Calculated values (WC, SIESTA) of the band gaps for 10 crystals that contain germanium follow. Structures had been relaxed with PBE before these calculations. The mean atomic mass column follows directly from each formula.

```
crystal           mean atomic mass (u)  band gap (eV)
SiGe2Pb (P3m1)                   95.14          0.000
NiPdGe (P4/nmm)                  79.25          0.000
ZrSiGeO6 (P2)                    31.99          4.407
Si2GeSnO8 (P2/m)                 31.29          1.763
SiGeO4 (Cmmm)                    27.45          2.457
Ge2SiN4 (I-42d)                  32.77          2.337
Si3Ge5Pb2 (Cm)                   86.18          0.000
Si4GeC5 (R3m)                    24.50          1.842
Si2GeSn3N8 (C2)                  42.64          0.811
TaSiGe2 (P3m1)                   88.57          0.000
```

Where the mean atomic mass is higher, the band gap is mostly smaller. The tendency fails for ZrSiGeO6 and Si4GeC5. Although ZrSiGeO6 has the higher mean atomic mass (31.99 u against 24.50 u), its band gap is larger (4.407 eV against 1.842 eV). Averaged over the 3 crystals that contain oxygen, the band gap is 2.876 eV. For the remaining crystals it is 0.713 eV.